**Point defects in crystals that contain sulfur: distance to the site's neighbours and change in volume per atom**

For 11 point defects in crystals that contain sulfur, distance to the site's neighbours and change in volume per atom were calculated with MACE-MPA-0+D3(BJ) in MACE and are tabulated below.

```
crystal,crystal structure,defect,mean distance to neighbours (Å),change in volume (%)
Mo2SBr2,Cmcm,"Te-doped, cell of 30 atoms",2.77,-0.551
Na2S,Pnma,"Cd-doped, cell of 24 atoms",2.73,0.451
PtSnSeS3,P3m1,"As-doped, −0.8% biaxial strain in the (0001) plane, cell of 24 atoms",2.68,-0.280
GaS,P6_3/mmc,6.25% Pb,2.60,1.848
WS2,P6_3/mmc,"Sb-doped, cell of 24 atoms",2.56,2.480
MoS2,P6_3/mmc,"6.25% As, +2% biaxial strain in the (0001) plane",2.55,0.855
WMoSe2S2,Pm,"As-doped, cell of 24 atoms",2.54,-0.880
WMoS4,P-3m1,12.5% Cl,2.53,2.330
Ga4SeS3,Cm,"Zn-doped, cell of 32 atoms",2.43,0.600
Zn5CdSe3S3,P3m1,5% Ga,2.39,0.151
SnS2,P6_3mc,"O-doped, cell of 24 atoms",2.21,-0.984
```

Across the table, the change in volume per atom gives little indication of the distance to the site's neighbours. The distance to the site's neighbours ranges from 2.21 Å for O-doped SnS2 to 2.77 Å for Te-doped Mo2SBr2.